For 15 point defects in crystals that contain cadmium, the maximum gap near the Fermi level and maximum shift of a host atom given here were obtained from PBEsol calculations carried out with Quantum ESPRESSO 7.5.

```
crystal     crystal structure                                                               defect  max. gap near the Fermi level (eV)  max. shift of a host atom (Å)
GaInCdO4                  R3m                  O vacancy (next to 1 Cd and 3 In), cell of 27 atoms                                0.94                           0.41
ZnCd2Te3                I-4m2                                  Te-on-Zn antisite, cell of 30 atoms                                0.83                           0.50
Cd5HgS6                  P3m1                           Cd vacancy (site 3 of 5), cell of 35 atoms                                0.65                           0.19
Ba3CdF8                    Pm                           Ba vacancy (site 1 of 3), cell of 23 atoms                                5.01                           0.37
Ga2CdO4                spinel                                     H interstitial, cell of 29 atoms                                1.57                           0.43
CdP2                   Pna2_1                                         Cd vacancy, cell of 23 atoms                                1.22                           0.27
ZrCdN2                   R-3m                                    Cu interstitial, cell of 29 atoms                                1.65                           0.48
Cd4Se3S                 P-43m                                   S-on-Se antisite, cell of 32 atoms                                0.56                           0.09
CdSe                 wurtzite                                     F interstitial, cell of 37 atoms                                0.59                           0.29
Cd2HgS3                 I-4m2  Hg vacancy, +1% biaxial strain in the (001) plane, cell of 29 atoms                                0.66                           0.16
CdHgS2                  P-4m2                                         Hg vacancy, cell of 31 atoms                                0.44                           0.17
Zn2Cd2SeS3                 Pm                            S vacancy (site 1 of 3), cell of 31 atoms                                1.74                           0.63
CdPb2SeS2               P-3m1                                         Se vacancy, cell of 23 atoms                                0.38                           0.12
Cd5Te4Se                  R3m                           Cd vacancy (site 3 of 5), cell of 29 atoms                                0.74                           0.37
BaCdPF                 P4/nmm                                         Ba vacancy, cell of 31 atoms                                1.25                           0.27
```

The maximum shift of a host atom and the maximum gap near the Fermi level tend to rise together: where the maximum shift of a host atom is larger, the maximum gap near the Fermi level is mostly larger too. The tendency does not hold for every pair. The Te-on-Zn antisite in ZnCd2Te3 has the larger maximum shift of a host atom (0.50 Å against 0.37 Å for the Ba vacancy in Ba3CdF8), yet its maximum gap near the Fermi level of 0.83 eV is smaller than that of the Ba vacancy in Ba3CdF8, at 5.01 eV.

The Cd vacancy in Cd5Te4Se and the Cd vacancy in CdP2 likewise depart from the tendency, since the Cd vacancy in Cd5Te4Se has the larger maximum shift of a host atom (0.37 Å versus 0.27 Å) while its maximum gap near the Fermi level of 0.74 eV is smaller than the 1.22 eV found for the Cd vacancy in CdP2. Among the 3 crystals that contain mercury, the maximum shift of a host atom averages 0.17 Å, whereas the others give a mean of 0.35 Å. The maximum shift of a host atom ranges from 0.09 Å for the S-on-Se antisite in Cd4Se3S up to 0.63 Å for the S vacancy in Zn2Cd2SeS3.